The values in this table are calculated density and minimum direct gap for 20 crystals that contain nitrogen, obtained with PBEsol as implemented in SIESTA 5.4.2.

| crystal | structure | density (g/cm³) | minimum direct gap (eV) |
|---|---|---|---|
| Li4NF | R-3m | 1.657 | 0.6 |
| Al4CSN2 | I-42m | 2.924 | 0.8 |
| Ca2TiGeN4 | I-4 | 3.874 | 2.8 |
| Sc2AsN | Cm | 3.925 | 1.1 |
| Al2GaN3 | P3m1 | 4.221 | 3.1 |
| GaB2PN2 | P3m1 | 4.245 | 1.2 |
| Sc2AlN3 | Immm | 4.253 | 1.5 |
| Zr2N2O | I4/mmm | 4.267 | 1.8 |
| Sc3AlN4 | Cmmm | 4.290 | 0.2 |
| Sc2GaInN4 | P3m1 | 4.931 | 1.5 |
| YSc3InN5 | Cm | 5.580 | 1.3 |
| Zr2SN2 | P6_3/mmc | 5.635 | 1.6 |
| ScGaN2 | P4/nmm | 5.659 | 0.3 |
| Y2ScInN4 | I-4m2 | 6.153 | 0.7 |
| SiGe3Sn2N8 | Cm | 6.400 | 0.8 |
| InAlN2 | P4/mmm | 6.484 | 2.3 |
| BiCN2F | Cmcm | 6.964 | 1.4 |
| AlGa2In2N5 | R-3m | 7.296 | 1.1 |
| Hf2N2O | Cc | 10.771 | 2.3 |
| TaNbN2 | C2 | 11.748 | 0.5 |

At 11.748 g/cm³, the density of TaNbN2 is the highest in the table. The lowest is that of Li4NF, at 1.657 g/cm³. No clear connection between the minimum direct gap and the density appears in these data.